### Distance to the site's neighbours and change in volume per atom for a set of aluminium-doped crystals that contain tin

Listed below are 10 aluminium-doped crystals that contain tin, each with its distance to the site's neighbours and change in volume per atom, all calculated with GFN1-xTB as implemented in tblite.

| crystal | crystal structure | defect | mean distance to neighbours (Å) | change in volume (%) |
|---|---|---|---|---|
| Ge3Sn | Pmn2_1 | Al-doped, cell of 32 atoms | 2.49 | −0.961 |
| Si7Sn | Pmm2 | Al-doped, cell of 32 atoms | 2.50 | −0.181 |
| Si5Ge5SnC | Pm | Al-doped, cell of 24 atoms | 2.60 | 0.936 |
| Si2Sn | I-4m2 | Al-doped, cell of 30 atoms | 2.43 | −2.085 |
| Ge7Sn | P3m1 | Al-doped, cell of 32 atoms | 2.47 | −1.409 |
| Si4Sn | R3m | Al-doped, cell of 40 atoms | 2.49 | 0.561 |
| SiGe4Sn | P3m1 | Al-doped, cell of 24 atoms | 2.52 | 0.498 |
| Si4Ge5Sn | R3m | Al-doped, cell of 30 atoms | 2.52 | 0.671 |
| Si5Ge7Sn2 | Imm2 | Al-doped, cell of 28 atoms | 2.53 | 0.701 |
| SiGe2Sn | P3m1 | Al-doped, cell of 36 atoms | 2.55 | 0.329 |

At the extremes of the table are Al-doped Si5Ge5SnC, whose distance to the site's neighbours of 2.60 Å is the largest distance to the site's neighbours listed, and Al-doped Si2Sn, whose distance to the site's neighbours of 2.43 Å is the smallest distance to the site's neighbours. Crystals with a larger distance to the site's neighbours tend, on the whole, to have a larger change in volume per atom as well. Al-doped SiGe2Sn departs from this trend. Its distance to the site's neighbours is larger than that of Al-doped Si4Ge5Sn (2.55 Å against 2.52 Å), yet its change in volume per atom is smaller (0.329 % against 0.671 %). The 7 crystals that contain germanium have a mean distance to the site's neighbours of 2.53 Å, compared with 2.47 Å for the remainder.